## Table of density of states near the Fermi level, substitution energy and change in volume per atom for point defects in crystals that contain carbon

For 11 point defects in crystals that contain carbon, the density of states near the Fermi level, substitution energy and change in volume per atom were calculated with PBE, using VASP, and the results are collected in the following table.

```
crystal    crystal structure                                                                 defect  DOS within 0.4 eV of the Fermi level (states/eV per atom)  substitution energy (eV)  change in volume (%)
Zr2HfCN2                P3m1                                             Ti-doped, cell of 24 atoms                                                        0.3                     0.472                -1.273
Si7C                   P-43m                                             Li-doped, cell of 32 atoms                                                        0.2                     0.730                -0.746
TiTa3C4                Pm-3m                                             Mn-doped, cell of 32 atoms                                                        0.4                     3.083                -0.387
Zr4AlCdC2              P-6m2  Ga-doped, −0.75% biaxial strain in the (0001) plane, cell of 32 atoms                                                        0.5                    -0.265                -0.252
Hf4CN3                 Pm-3m                                              O-doped, cell of 32 atoms                                                        0.3                    -1.185                 0.131
TaC                rock salt                                              O-doped, cell of 32 atoms                                                        0.3                    -2.256                 0.494
W2MoC3                 P-6m2                                              B-doped, cell of 24 atoms                                                        0.2                     0.689                 0.716
Zr2SnC              P6_3/mmc                                              B-doped, cell of 32 atoms                                                        0.4                     0.708                 0.829
SiC                       Cm                                              B-doped, cell of 30 atoms                                                        0.1                    -1.918                 1.102
Zr2CS               P6_3/mmc                                              P-doped, cell of 32 atoms                                                        0.3                     0.298                 2.555
TaVC                    P3m1                                             Cl-doped, cell of 27 atoms                                                        0.6                     3.253                 2.678
```

Sorting the crystals by density of states near the Fermi level gives no recognizable order in the change in volume per atom. The energies listed are for neutral defects, where atoms are exchanged with the pure elements.